### Table of Poisson's ratio, volume per atom and Debye temperature for crystals of four elements

The table lists the Poisson's ratio, volume per atom and Debye temperature of 7 crystals of four elements. All values were calculated with PET-OMat-S in UPET.

| crystal | Poisson's ratio | volume per atom (Å³) | elastic Debye temperature (K) |
|---|---|---|---|
| Mg2ZnCdTe4 (P3m1) | 0.328 | 33.8 | 181 |
| AlGa2In2As5 (I-4m2) | 0.264 | 26.0 | 281 |
| CoPdSiGe (Pm) | 0.323 | 14.0 | 386 |
| Mn6PtOsN2 (P4/mmm) | 0.250 | 11.5 | 396 |
| Ti2TaPt3Rh6 (Pmm2) | 0.256 | 14.7 | 428 |
| TaNb3AsP3 (Cm) | 0.265 | 16.5 | 468 |
| Hf5WMo2N8 (Pm) | 0.230 | 11.2 | 569 |

Hf5WMo2N8 has the highest Debye temperature in the table, 569 K. Mg2ZnCdTe4 has the lowest Debye temperature, 181 K. Sorting by Debye temperature roughly reverses the order by Poisson's ratio. Crystals with a higher Debye temperature mostly have a lower Poisson's ratio. The trend does not hold for TaNb3AsP3 and Mn6PtOsN2. Debye temperature: 468 K for TaNb3AsP3, 396 K for Mn6PtOsN2. Poisson's ratio: 0.265 for TaNb3AsP3, 0.250 for Mn6PtOsN2. So TaNb3AsP3 has the higher Debye temperature, but its Poisson's ratio is higher.